Calculated substitution energy and maximum gap near the Fermi level of point defects in crystals that contain molybdenum

Listed below are 8 point defects in crystals that contain molybdenum together with their substitution energy and maximum gap near the Fermi level, as calculated in VASP at the r2SCAN level.

\begin{tabular}{lrrrr}
\hline
crystal & crystal structure & defect & substitution energy (eV) & max. gap near the Fermi level (eV) \\
\hline
MgMoO4 & C2/m & Ag-doped, cell of 24 atoms & 6.9 & 2.5 \\
MoS2 & – & Cl-doped, sheet, cell of 36 atoms & 1.2 & 1.5 \\
MoO2 & fluorite & F-doped, cell of 48 atoms & 0.9 & 1.2 \\
ZnMoO4 & – & Cd-doped, sheet, cell of 36 atoms & 0.7 & 3.3 \\
Mo3Te4 & R-3 & Mn-doped, cell of 28 atoms & 0.7 & 0.4 \\
Ba3SrMo4O16 & P1 & F-doped, cell of 48 atoms & 0.3 & 3.1 \\
W3MoO12 & Pmm2 & Nb-doped, cell of 32 atoms & -0.1 & 1.0 \\
Ba2CaMoO6 & I4/m & La-doped, cell of 30 atoms & -0.6 & 2.4 \\
\hline
\end{tabular}

The largest maximum gap near the Fermi level in the table belongs to Cd-doped ZnMoO4, at 3.3 eV, and the smallest to Mn-doped Mo3Te4, at 0.4 eV. Sorting the crystals by maximum gap near the Fermi level does not bring any clear order to the substitution energy.

Defect energies are for neutral defects, with atoms exchanged with the pure elements.